## Calculated mean nearest-neighbour distance, formation energy and density of crystals of space group P31m

Listed are 9 crystals of space group P31m with their mean nearest-neighbour distance, formation energy and density, each calculated with MACE-MPA-0 in MACE. Whether every one of these crystals can be made is not settled by such calculations. Some exist only on paper.

| crystal | mean nearest-neighbour distance (Å) | formation energy (eV/atom) | density (g/cm³) |
|---|---|---|---|
| ScAl3In2N6 | 1.96 | −0.912 | 4.7 |
| Ga6P5N | 2.22 | −0.364 | 4.3 |
| Na2SeO | 2.12 | −1.061 | 2.9 |
| Na2SO | 2.05 | −1.121 | 2.2 |
| Al5InSb6 | 2.70 | −0.157 | 4.4 |
| Al6Sb3AsP2 | 2.47 | −0.314 | 3.6 |
| Na2TeO | 2.18 | −1.046 | 3.4 |
| ScAl2B3N6 | 1.65 | −0.916 | 3.4 |
| PdBi2 | 2.82 | −0.219 | 11.0 |

As a tendency, crystals whose formation energy is higher also have a higher density. A counterexample is Al6Sb3AsP2, whose formation energy of −0.314 eV/atom is higher than the −0.912 eV/atom of ScAl3In2N6, while its density, 3.6 g/cm³, is lower than the 4.7 g/cm³ found for ScAl3In2N6.